Values of band gaps for crystals of four elements

Calculations with BLYP, performed in Quantum ESPRESSO 7.5, provide the band gaps of the 6 crystals of four elements shown below. Before these calculations, all structures had been relaxed using HSE06. Values of the mean atomic mass come from the chemical formula alone and are not outputs of the calculations.

```
crystal             mean atomic mass (u)  band gap (eV)
Cs2AgBiCl6 (Fm-3m)                 79.54           1.89
B8SbAsP6 (Amm2)                    29.31           1.27
NaLiCO3 (P6_3/mmc)                 14.99           3.22
Mg2ZnCdTe4 (Cm)                    92.10           1.37
YSc2InN4 (P2/m)                    43.71           0.91
InGaZnO4 (R3m)                     44.85           1.37
```

Among these crystals, NaLiCO3 shows the largest band gap (3.22 eV), while YSc2InN4 shows the smallest (0.91 eV). Within this set, the band gap does not follow the mean atomic mass in any recognizable way.